### Worked example on point defects in crystals that contain oxygen: change in volume per atom and distance to the site's neighbours

For this exercise, the change in volume per atom and distance to the site's neighbours of 8 point defects in crystals that contain oxygen were calculated with r2SCAN+rVV10, using the unnamed code, and collected in the table below.

<table>
<tr><th>crystal</th><th>crystal structure</th><th>defect</th><th>change in volume (%)</th><th>mean distance to neighbours (Å)</th></tr>
<tr><td>Ti2O</td><td>CdI2 type</td><td>11.1% N</td><td>0.18</td><td>2.092</td></tr>
<tr><td>MgZn2Hg3O6</td><td>P3m1</td><td>Mn-doped, cell of 36 atoms</td><td>0.28</td><td>1.928</td></tr>
<tr><td>Sr3V2O8</td><td>R-3m</td><td>Hf-doped, cell of 26 atoms</td><td>3.63</td><td>1.912</td></tr>
<tr><td>SrTiO3</td><td>cubic perovskite</td><td>Ga-doped, cell of 40 atoms</td><td>-0.03</td><td>1.971</td></tr>
<tr><td>ZnO</td><td>wurtzite</td><td>6.25% Al</td><td>-0.09</td><td>1.789</td></tr>
<tr><td>SrWO4</td><td>I4_1/a</td><td>10% Lu</td><td>-2.33</td><td>2.368</td></tr>
<tr><td>MgZn3O4</td><td>P-4m2</td><td>N-doped, cell of 32 atoms</td><td>-0.08</td><td>1.934</td></tr>
<tr><td>MoO3</td><td>P2_1/m</td><td>Ag-doped, cell of 32 atoms</td><td>1.57</td><td>1.992</td></tr>
</table>

The change in volume per atom was largest for Hf-doped Sr3V2O8 and smallest for SrWO4 with 10% Lu, with values of 3.63 % and -2.33 %. In this table, the distance to the site's neighbours and the change in volume per atom showed no clear relation to each other. The crystals Hf-doped Sr3V2O8 and N-doped MgZn3O4 had nearly the same distance to the site's neighbours, 1.912 Å and 1.934 Å, but clearly different changes in volume per atom, 3.63 % and -0.08 %.